**Numerical results for sheets that contain selenium: electron affinity, layer spacing and minimum direct gap**

The following table holds the electron affinity, layer spacing and minimum direct gap of 8 sheets that contain selenium. The values come from calculations in GPAW with LDA.

| crystal | form | electron affinity (eV) | layer spacing (Å) | minimum direct gap (eV) |
|---|---|---|---|---|
| GaSe | turned 180°, Se over a hollow | 4.1 | 7.83 | 1.578 |
| HfSe2 | 4 layers | 5.4 | 5.99 | 1.220 |
| WSe2 | 2 layers | 3.9 | 6.41 | 1.666 |
| MoSe2 | turned 180°, Se over Mo | 4.2 | 6.36 | 1.575 |
| WTeSe | 4 layers | 3.7 | 6.58 | 1.443 |
| Bi2TeSe2 | 2 layers | 5.1 | 9.49 | 0.616 |
| ZrSe2 | 2 layers | 5.5 | 5.94 | 0.957 |
| WSeS | 4 layers | 3.9 | 6.21 | 1.795 |

Ordering the crystals by minimum direct gap shows that the electron affinity is generally smaller where the minimum direct gap is larger. GaSe and WTeSe depart from this tendency. The minimum direct gap of GaSe is larger (1.578 eV against 1.443 eV), but its electron affinity is larger (4.1 eV against 3.7 eV). In the table, the electron affinity of ZrSe2 (5.5 eV) is the largest, and that of WTeSe (3.7 eV) the smallest. The mean electron affinity is 3.8 eV among the 3 crystals that contain tungsten and 4.9 eV among the others.